**Calculated lattice parameter c, band gap and lattice parameter b of crystals of space group Pna2_1 that contain nitrogen**

The following table holds the lattice parameter c, band gap and lattice parameter b of 11 crystals of space group Pna2_1 that contain nitrogen. All values come from calculations with r2SCAN in VASP.

| crystal | c (Å) | band gap (eV) | b (Å) |
|---|---|---|---|
| ScInN2 | 5.5216 | 2.390 | 7.086 |
| ScAlN2 | 4.9972 | 3.382 | 6.763 |
| GaInN2 | 5.4534 | 0.980 | 6.750 |
| ZnSnN2 | 5.4800 | 0.544 | 6.738 |
| InAlN2 | 5.3615 | 2.070 | 6.647 |
| MgGeN2 | 5.1718 | 3.325 | 6.601 |
| MnSiN2 | 5.0753 | 2.469 | 6.451 |
| MgSiN2 | 4.9819 | 4.803 | 6.447 |
| ZnGeN2 | 5.1931 | 2.298 | 6.434 |
| ZnSiN2 | 5.0252 | 3.900 | 6.257 |
| BeSiN2 | 4.6761 | 5.811 | 5.746 |

The table shows a tendency for the band gap to decrease as the lattice parameter c increases. ScInN2 departs from this tendency. Its lattice parameter c is larger than that of GaInN2 (5.5216 Å against 5.4534 Å), but its band gap is larger (2.390 eV against 0.980 eV). ScInN2 has the largest lattice parameter c in the table (5.5216 Å), and BeSiN2 has the smallest lattice parameter c (4.6761 Å).